Below are maximum atomic spin moment and band gap on the k-point mesh for 9 crystals of three elements, as obtained from calculations with r2SCAN in VASP 6.6.1. Relaxation of the structures had been done separately with PBE+U. Gaps under 0.1 eV are given as zero. The column for mean atomic mass is computed from the formula alone.

```
crystal	mean atomic mass (u)	max. spin moment of an atom (μB)	gap on the k-point mesh (eV)
Sr4V3O10 (C2/m)	39	1.1	0.00
Fe2SeO6 (P321)	32	4.1	0.98
Nb2Mn3O8 (C2/c)	37	4.5	2.53
MnBi2F12 (I-42d)	47	4.5	0.74
Mn6GaO8 (R-3m)	35	4.4	0.00
Sr3V2O7 (I4/mmm)	40	0.9	0.00
CaCo3O4 (P4_2mc)	35	2.5	0.00
MnSb2O4 (P4_2/mbc)	52	4.5	1.36
CrCuF4 (I4_1md)	32	3.2	0.10
```

Separating the 4 crystals that contain manganese from the others gives mean maximum atomic spin moments of 4.5 μB and 2.4 μB, respectively. The data show a tendency for band gap on the k-point mesh to increase with maximum atomic spin moment: entries with a larger maximum atomic spin moment mostly have a larger band gap on the k-point mesh. Mn6GaO8 and CrCuF4 do not follow this tendency. Mn6GaO8 has the larger maximum atomic spin moment (4.4 μB against 3.2 μB), but its band gap on the k-point mesh is smaller (0.00 eV against 0.10 eV).